## Lattice parameter a, density of states near the Fermi level and formation energy for a set of crystals of the Cu3Au type

The table lists lattice parameter a, density of states near the Fermi level and formation energy for 11 crystals of the Cu3Au type. All values were calculated with r2SCAN in VASP 6.6.1.

\begin{tabular}{lrrr}
\hline
crystal & a (Å) & DOS within 0.2 eV of the Fermi level (states/eV per atom) & formation energy (eV/atom) \\
\hline
VRh3 & 3.7789 & 0.56 & -0.416 \\
Ir3Pb & 4.0234 & 1.29 & 0.447 \\
NaPb3 & 4.8852 & 0.48 & -0.174 \\
VCo3 & 3.4770 & 0.66 & -0.018 \\
Li3La & 4.8008 & 1.35 & 0.277 \\
VIr3 & 3.8161 & 0.48 & -0.540 \\
PtMo3 & 3.9515 & 0.76 & -0.083 \\
VMn3 & 3.5478 & 1.40 & 0.436 \\
TiIr3 & 3.8575 & 0.66 & -0.792 \\
HfPd3 & 3.9786 & 0.18 & -0.890 \\
La3In & 5.0770 & 1.39 & -0.391 \\
\hline
\end{tabular}

Of all crystals listed, VMn3 has the highest density of states near the Fermi level (1.40 states/eV per atom) and HfPd3 the lowest (0.18 states/eV per atom). Crystals with a higher formation energy mostly have a higher density of states near the Fermi level as well. An exception: NaPb3 has a higher formation energy than TiIr3 (-0.174 eV/atom against -0.792 eV/atom), yet its density of states near the Fermi level of 0.48 states/eV per atom is lower than the 0.66 states/eV per atom of TiIr3. The density of states near the Fermi level drops at each step down the group in the series VCo3 0.66 states/eV per atom, VRh3 0.56 states/eV per atom, VIr3 0.48 states/eV per atom.